For 13 crystals that contain manganese, the maximum atomic spin moments were computed with PBEsol. The program used was FLEUR. The table summarises the results. Only the mean atomic mass is not a calculated quantity here, as it follows from the formula.

```
crystal	max. spin moment of an atom (μB)	mean atomic mass (u)
Mn2CdNi4Si (R-3m)	3.22	61
MnAg (CsCl type)	3.89	81
Mn3Co2Ni7 (Pmmm)	2.73	58
MnCo9Pt2 (P-3m1)	2.58	81
MnPd9Pt2 (P-3m1)	3.87	117
VMnC2 (Amm2)	0.38	32
MnCo2Ni4Pd (Pmm2)	2.51	64
MnFe4W (P6_3mc)	2.59	77
MnFe2Ni5Pt4 (Pmmm)	3.39	103
MnFePd9Pt (P3m1)	3.82	105
MnBi2Se4 (C2/m)	4.15	113
MnGa4 (Im-3m)	1.03	67
Mn3Zn4Mo (P4/mmm)	3.06	65
```

The table suggests a connection between mean atomic mass and maximum atomic spin moment. Crystals with a higher mean atomic mass usually show a larger maximum atomic spin moment as well. The tendency does not hold for every pair. Compare MnCo9Pt2 and Mn2CdNi4Si: MnCo9Pt2 has the higher mean atomic mass (81 u against 61 u), while its maximum atomic spin moment is smaller (2.58 μB against 3.22 μB). MnGa4 and Mn3Co2Ni7 likewise do not follow the pattern. Of the two, MnGa4 has the higher mean atomic mass (67 u, compared with 58 u for Mn3Co2Ni7). Its maximum atomic spin moment, however, is smaller, with 1.03 μB for MnGa4 and 2.73 μB for Mn3Co2Ni7.